A comparison of maximum shift of a host atom, gap between filled and empty levels and defect formation energy in point defects in crystals that contain sulfur

Using VASP with PBEsol, the maximum shift of a host atom, gap between filled and empty levels and defect formation energy were calculated for 10 point defects in crystals that contain sulfur, and the results are collected in the table below.

```
crystal     crystal structure                                                     defect  max. shift of a host atom (Å)  gap between filled and empty levels (eV)  defect formation energy (eV)
Na6LiAgS4                C2/m                 S vacancy (next to 1 Li), cell of 23 atoms                          0.141                                       0.4                         3.916
Al2CdS4                spinel                          Cd interstitial, cell of 29 atoms                          1.705                                       0.0                         3.299
Al4TeSeS2                   –                        Se vacancy, sheet, cell of 31 atoms                          0.330                                       1.2                         3.297
KPt2S3                   R-3m                                K vacancy, cell of 23 atoms                          0.062                                       0.0                         2.910
Sn4Se5S3                   Cm  S-on-Sn antisite (next to 1 S and 5 Se), cell of 24 atoms                          0.149                                       0.4                         2.163
NaHS                   P2_1/m                           H interstitial, cell of 37 atoms                          0.386                                       0.2                         1.859
CdPb2SeS2                P3m1          Se-on-Pb antisite (next to 6 S), cell of 24 atoms                          0.489                                       0.5                         1.796
PdSeS                  Pca2_1                               Pd vacancy, cell of 23 atoms                          0.263                                       0.0                         1.499
Li2Sb2Se3S                 Cm                         Li-on-S antisite, cell of 32 atoms                          1.187                                       0.0                         1.127
Cd2SeS                   P3m1           Se-on-S antisite (site 1 of 2), cell of 32 atoms                          0.091                                       0.6                         0.126
```

Knowing the maximum shift of a host atom of a crystal here does not say much about its gap between filled and empty levels. Each defect is treated as neutral, and its energy is calculated for atoms exchanged with the pure elements.